## Crystals of space group P6_3/mmc that contain oxygen: minimum direct gaps

We ran G0W0@PBE calculations in VASP 6.6.1 on 10 crystals of space group P6_3/mmc that contain oxygen, and the table shows the resulting minimum direct gaps. Before these calculations, all structures were relaxed with LDA. The mean atomic mass is not a result of the calculations but follows directly from the chemical formula.

| crystal | mean atomic mass (u) | minimum direct gap (eV) |
|---|---|---|
| InCuO2 | 52.6 | 2.139 |
| CsLiO | 51.9 | 3.368 |
| LiInO2 | 38.4 | 3.405 |
| GaAgO2 | 52.4 | 3.432 |
| GaInO3 | 46.5 | 3.438 |
| CuScO2 | 35.1 | 3.448 |
| SrO | 51.8 | 4.152 |
| LiGaO2 | 27.2 | 4.795 |
| MgO | 20.2 | 5.840 |
| NaLiO | 15.3 | 5.848 |

On the whole, the minimum direct gap runs against the mean atomic mass: where the mean atomic mass is higher, the minimum direct gap tends to be smaller. The tendency does not hold for SrO and LiInO2. Although the mean atomic mass of SrO is higher (51.8 u against 38.4 u), its minimum direct gap is larger than that of LiInO2 (4.152 eV against 3.405 eV).

A similar mean atomic mass does not guarantee a similar minimum direct gap, as InCuO2 and SrO show. Their mean atomic mass values are 52.6 u and 51.8 u, but their minimum direct gap values are 2.139 eV and 4.152 eV. Splitting the table helps here: the 3 crystals that contain indium reach a mean minimum direct gap of 2.994 eV, and the remaining ones 4.412 eV. NaLiO shows the largest minimum direct gap in this set, 5.848 eV, and InCuO2 the smallest, 2.139 eV.